For 9 crystals of the Cu3Au type, the lattice parameters a were calculated with PBE. The calculations were done in VASP 6.6.1. The table shows the results. The mean atomic mass column was not calculated. It comes from the formula of each crystal.

```
crystal	mean atomic mass (u)	a (Å)
AlC3	15.8	3.22
Cr3Cd	67.1	3.79
Ti3Br	55.9	4.09
Hf3Re	180.4	4.30
Al3Te	52.1	4.37
Ga3Cl	61.2	4.47
Ca3Ru	55.3	4.74
CsAl3	53.5	4.81
Sr3Ir	113.8	5.03
```

Of all crystals in the table, Sr3Ir has the largest lattice parameter a, at 5.03 Å. AlC3 has the smallest lattice parameter a, at 3.22 Å. Knowing the mean atomic mass of a crystal in this table does not help much to guess its lattice parameter a.